### A table of computed minimum optical phonon frequency, volume per atom and maximum zone-centre phonon frequency without LO shift for crystals that contain calcium

We calculated the minimum optical phonon frequency, volume per atom and maximum zone-centre phonon frequency without LO shift of 19 crystals that contain calcium with PBEsol. The runs were done in VASP. The table below collects the results.

```
crystal    structure  min. optical phonon at Γ (cm⁻¹)  volume per atom (Å³)  max. phonon at Γ, no LO shift (cm⁻¹)
Ca2TiSnO6       I4/m                           -145.8                  11.8                                   797
CaMgC2N4        C2/m                            170.2                  12.5                                  2107
BaCaZr2O6       Pmm2                             84.5                  14.4                                   744
CaC2            C2/m                             92.4                  15.7                                  1884
CaGaSiH         P3m1                            160.4                  16.5                                  1153
CaClF         P4/nmm                            140.5                  16.7                                   340
CaLiP          P-62m                            150.0                  18.9                                   398
CaBrF         P4/nmm                             78.4                  19.8                                   346
NaCaP          P-62m                            130.7                  22.2                                   292
Ca3ZnSe4       Pm-3m                           -105.5                  23.9                                   227
CaLiSb        P4/nmm                             78.1                  24.4                                   379
CaYSbS        P4/mmm                             38.3                  26.1                                   269
CaZnSeS          R3m                             41.9                  26.3                                   303
Ca2PCl          P3m1                             95.8                  27.7                                   270
Ca4BiAs         I4mm                             70.1                  29.3                                   229
Ca3Bi2         P-3m1                             60.7                  33.8                                   173
CaPb2Bi2       P-3m1                             25.7                  34.7                                   118
NaCa          P4/mmm                            123.8                  38.2                                   156
SrCa          P4/mmm                            109.0                  46.3                                   143
```

At 46.3 Å³, SrCa shows the largest volume per atom of the set. Ca2TiSnO6 shows the smallest, with 11.8 Å³. A higher maximum zone-centre phonon frequency without LO shift usually goes with a smaller volume per atom in this set. CaZnSeS and Ca3ZnSe4 run against this trend. CaZnSeS has the higher maximum zone-centre phonon frequency without LO shift (303 cm⁻¹ against 227 cm⁻¹). Yet its volume per atom is larger (26.3 Å³ against 23.9 Å³). Averaged over the 3 crystals that contain bismuth, the volume per atom is 32.6 Å³. The other crystals give a mean of 22.6 Å³. The phonon frequencies are tabulated below. A negative value represents an imaginary mode. Such a mode means the structure is not stable in this form.